This table holds elastic constant C33, lattice parameter c and Young's modulus for 7 crystals of space group P4mm that contain copper, all calculated in the unnamed code at the r2SCAN level.

```
crystal   C33 (GPa)  c (Å)  Young's modulus (GPa)
TaCuW2          354  5.932                 281.02
Cu2PtRh         227  7.128                 205.97
CuAgIrRu        237  7.551                 253.07
TiAlCu2         147  6.392                 132.71
GaCoCuRu        242  5.759                 205.12
AlCuIrRu        254  6.333                 272.69
CuPtIrRu        351  7.411                 360.37
```

The table shows a tendency for elastic constant C33 to follow Young's modulus. Crystals with a higher Young's modulus mostly have a higher elastic constant C33. Cu2PtRh and GaCoCuRu break the pattern. Young's modulus: 205.97 GPa for Cu2PtRh, 205.12 GPa for GaCoCuRu. Elastic constant C33: 227 GPa for Cu2PtRh, 242 GPa for GaCoCuRu, so the elastic constant C33 of Cu2PtRh is lower. For the 3 crystals that contain iridium, the mean Young's modulus comes to 295.38 GPa. The other crystals give 206.20 GPa.